Listed below are 18 crystals that contain oxygen together with their mean nearest-neighbour distance and band gap. Each value is the result of a revTPSS calculation performed in VASP.

```
crystal           structure  mean nearest-neighbour distance (Å)  band gap (eV)
BaNbO3     cubic perovskite                                 2.22          0.000
CdCu3O4                  Pm                                 1.96          0.000
NbO2                 rutile                                 2.04          0.000
TiBiO3     cubic perovskite                                 2.14          0.000
TiV2WO8                  Pm                                 1.92          0.000
Sr3PbO                Pm-3m                                 2.80          0.000
Cr2FeO4              spinel                                 1.98          0.000
WO3               ReO3 type                                 1.91          0.500
Bi2O3                 P-3m1                                 2.38          1.022
TaAgO3                 R-3c                                 2.08          1.798
MgZnO2                 Cmmm                                 1.96          1.975
SiGe3O8                P2/m                                 1.85          2.027
Yb2SO                P4/mmm                                 2.62          2.087
HfSiSn2O8              Cmmm                                 1.92          2.161
Li2O                  Pn-3m                                 1.80          2.754
LaScO3     cubic perovskite                                 2.20          2.788
LaScAl2O6             I-42m                                 1.98          3.052
CaO               rock salt                                 2.41          3.706
```

Although the band gap is almost identical for Li2O (2.754 eV) and LaScO3 (2.788 eV), the mean nearest-neighbour distance is 1.80 Å for the former and 2.20 Å for the latter. In this table, the mean nearest-neighbour distance shows no clear dependence on the band gap.